## Maximum zone-centre phonon frequency without LO shift, minimum optical phonon frequency and volume per atom for crystals that contain arsenic

We calculated the maximum zone-centre phonon frequency without LO shift, minimum optical phonon frequency and volume per atom of 10 crystals that contain arsenic with PBE, using VASP. The values are collected below.

```
crystal	structure	max. phonon at Γ, no LO shift (cm⁻¹)	min. optical phonon at Γ (cm⁻¹)	volume per atom (Å³)
BaCaLuAsO6	F-43m	756.10	-124	13.2
Na2Ca2SbAs	P4mm	215.84	-55	32.9
AlAuAsBr	R3m	363.73	-38	26.8
GaIn2SbAs2	P3m1	231.63	36	29.9
HgGeAsN	P3m1	628.19	46	20.7
SrAuAs	P6_3/mmc	150.93	48	25.4
K2NaGaAs2	Ibam	214.97	69	28.4
TaAs	I4_1md	250.72	120	17.6
RuAs2	Pnnm	293.02	125	17.2
B6As	R-3m	1001.53	225	9.3
```

At the two ends of the volume per atom range are Na2Ca2SbAs, with 32.9 Å³, and B6As, with 9.3 Å³. The maximum zone-centre phonon frequency without LO shift mostly runs against the volume per atom. A crystal whose volume per atom is larger usually has a lower maximum zone-centre phonon frequency without LO shift. GaIn2SbAs2 and SrAuAs break the pattern. GaIn2SbAs2 has the larger volume per atom, 29.9 Å³ to 25.4 Å³, but its maximum zone-centre phonon frequency without LO shift is higher, 231.63 cm⁻¹ to 150.93 cm⁻¹.

Densities from PBE are usually slightly too low, because the calculated volumes are slightly larger than measured. The table lists imaginary phonon frequencies as negative numbers. Where one appears, the structure is not stable in this form. Some of these crystals exist only on paper, and calculations of this kind cannot tell whether they can be made.